Sheets that contain sulfur: band gap and energy above the bulk

The table lists band gap and energy above the bulk for 9 sheets that contain sulfur, calculated with rev-vdW-DF2 in Quantum ESPRESSO.

```
crystal,form,band gap (eV),energy above the bulk (J/m²)
ZrPtSe2S2,2 layers,0.42,0.357
TiSeS,single layer,0.00,0.372
GaS,2 layers,2.02,0.269
ZnIn2S4,2 layers,0.00,0.569
AlGe2SbS5,single layer,0.70,0.363
Fe2SeS,single layer,0.00,0.378
PtS2,4 layers,0.53,0.408
VS2,2 layers,0.00,0.467
Ge3SnAsS2Cl,2 layers,0.00,0.466
```

- Where the band gap is larger, the energy above the bulk is mostly lower.
- An exception is PtS2: its band gap is larger than that of TiSeS (0.53 eV against 0.00 eV), but its energy above the bulk is higher (0.408 J/m² against 0.372 J/m²).
- GaS has the lowest energy above the bulk in the table, at 0.269 J/m². The highest energy above the bulk, 0.569 J/m², is found for ZnIn2S4.